# Crystals of space group Fm-3m: Fermi velocity and maximum zone-centre phonon frequency without LO shift

Using SIESTA with PBE, we calculated the Fermi velocity and maximum zone-centre phonon frequency without LO shift of 16 crystals of space group Fm-3m. The results are tabulated here.

```
crystal,mean Fermi velocity (×10⁵ m/s),"max. phonon at Γ, no LO shift (cm⁻¹)"
TaNb3,5.3,200
Li3Zn,7.6,400
Ag3Mo,1.6,179
Li3Pb,8.4,356
Ca3Cd,2.9,185
Li3Hg,8.2,391
Li3Mg,7.4,359
NiCu3,5.6,274
NbW3,7.6,242
Cu3Ru,1.7,224
Ca3In,4.4,182
CoCu3,1.7,256
TaW3,7.6,199
Ca3Mg,3.1,184
Ta3Nb,5.5,187
Nb3Mo,5.7,236
```

Crystals with a higher Fermi velocity tend to have a higher maximum zone-centre phonon frequency without LO shift as well. An exception is Ta3Nb, whose Fermi velocity of 5.5 ×10⁵ m/s exceeds that of CoCu3 (1.7 ×10⁵ m/s), yet whose maximum zone-centre phonon frequency without LO shift (187 cm⁻¹) is lower than that of CoCu3 (256 cm⁻¹). Fermi velocities range from 1.6 ×10⁵ m/s for Ag3Mo to 8.4 ×10⁵ m/s for Li3Pb.